### Defect formation energy, outward shift of the neighbours and maximum shift of a host atom across silicon vacancies

The table below lists 6 silicon vacancies with their defect formation energy, outward shift of the neighbours and maximum shift of a host atom, all calculated with LDA in SIESTA.

```
crystal	crystal structure	defect	defect formation energy (eV)	mean outward shift of neighbours (Å)	max. shift of a host atom (Å)
HfPtSi	half-Heusler	Si vacancy, cell of 23 atoms	4.182	0.1	0.07
SiO2	P4_2/mnm	Si vacancy, cell of 23 atoms	5.186	0.1	0.12
Si3N4	I-43d	Si vacancy, cell of 27 atoms	7.601	0.1	0.15
Si3SnO8	Cmmm	Si vacancy (site 1 of 2), cell of 23 atoms	13.671	0.1	0.25
SiC	P3m1	Si vacancy (site 1 of 5), cell of 39 atoms	7.056	0.2	0.29
Si7Sn	P-43m	Si vacancy (next to 4 Si), cell of 31 atoms	2.579	-0.3	0.55
```

Sorting by outward shift of the neighbours does not put the maximum shift of a host atom in any recognizable order. Defects are taken as neutral, and atoms removed or added are exchanged with the pure elements.